# Properties of cadmium-doped crystals: distance to the site's neighbours and substitution energy

This table contains distance to the site's neighbours and substitution energy of 17 cadmium-doped crystals, computed at the r2SCAN+rVV10 level with the unnamed plane-wave code.

```
crystal     crystal structure                      defect  mean distance to neighbours (Å)  substitution energy (eV)
Ge2Sb2Te5               P-3m1  Cd-doped, cell of 36 atoms                             2.82                      -0.7
GeSb4Te7                P-3m1  Cd-doped, cell of 48 atoms                             3.05                      -0.5
Mg3Sc2Ru               P4/mmm  Cd-doped, cell of 54 atoms                             3.11                      -0.2
TiAg                   P4/nmm  Cd-doped, cell of 32 atoms                             2.92                      -0.1
Cu3PSe4                Pmn2_1  Cd-doped, cell of 32 atoms                             2.65                       0.2
Cu2ZnSnS4               I-42m  Cd-doped, cell of 40 atoms                             2.51                       0.4
ZrZn2             cubic Laves  Cd-doped, cell of 24 atoms                             2.65                       0.6
Ga3In2As5                 R3m  Cd-doped, cell of 30 atoms                             2.58                       0.9
Mg2AlAgTe4              I-42m  Cd-doped, cell of 40 atoms                             2.80                       1.3
Ga2S3                      Cc  Cd-doped, cell of 30 atoms                             2.50                       1.5
Nb3Sn                   Pm-3n  Cd-doped, cell of 32 atoms                             2.97                       1.8
SnS2                CdI2 type  Cd-doped, cell of 27 atoms                             2.64                       2.1
Ta2Si                  I4/mcm  Cd-doped, cell of 24 atoms                             3.04                       2.5
In2Si2O7                Fd-3m  Cd-doped, cell of 44 atoms                             2.11                       2.7
GaN               zinc blende  Cd-doped, cell of 32 atoms                             2.17                       4.0
CaSc2O4                  Cmcm  Cd-doped, cell of 42 atoms                             2.39                       4.3
LaYAl2O6                  R32  Cd-doped, cell of 40 atoms                             2.14                       8.6
```

Crystals with a larger distance to the site's neighbours mostly have a lower substitution energy. One exception is given by Cd-doped Ta2Si and Cd-doped Cu2ZnSnS4, with values of distance to the site's neighbours of 3.04 Å and 2.51 Å and values of substitution energy of 2.5 eV and 0.4 eV. Here the crystal with the larger distance to the site's neighbours, Cd-doped Ta2Si, has the higher substitution energy. Against the tendency as well, a substitution energy of 1.8 eV is computed for Cd-doped Nb3Sn, which is higher than the 0.2 eV of Cd-doped Cu3PSe4, although the distance to the site's neighbours of Cd-doped Nb3Sn (2.97 Å) is larger than that of Cd-doped Cu3PSe4 (2.65 Å).

The defects are neutral, and their energies are given for atoms exchanged with the pure elements.